The values in the table come from PBEsol calculations in GPAW and give the formation energy and volume per atom of 10 crystals that contain cobalt.

```
crystal      structure  formation energy (eV/atom)  volume per atom (Å³)
CoNi2Pt           Pmm2                     -0.0050                 11.83
Al6Co2Cu3Rh       Cmmm                     -0.4792                 12.43
CoRu2        CdI2 type                      0.1810                 12.47
AlCoAg            P3m1                      0.0592                 13.89
CoSi          P6_3/mmc                      0.0750                 14.53
FeCoNi2           Pmm2                     -0.0592                 10.66
ZnCo2As        Heusler                     -0.0658                 11.67
TiCoGe           P-62m                     -0.6692                 13.31
CoPd            P4/mmm                      0.0850                 12.75
Al2CoPt         Pmc2_1                     -0.6066                 13.54
```

The volume per atom ranges from 10.66 Å³ for FeCoNi2 to 14.53 Å³ for CoSi. Across the table, the formation energy gives no clear indication of the volume per atom.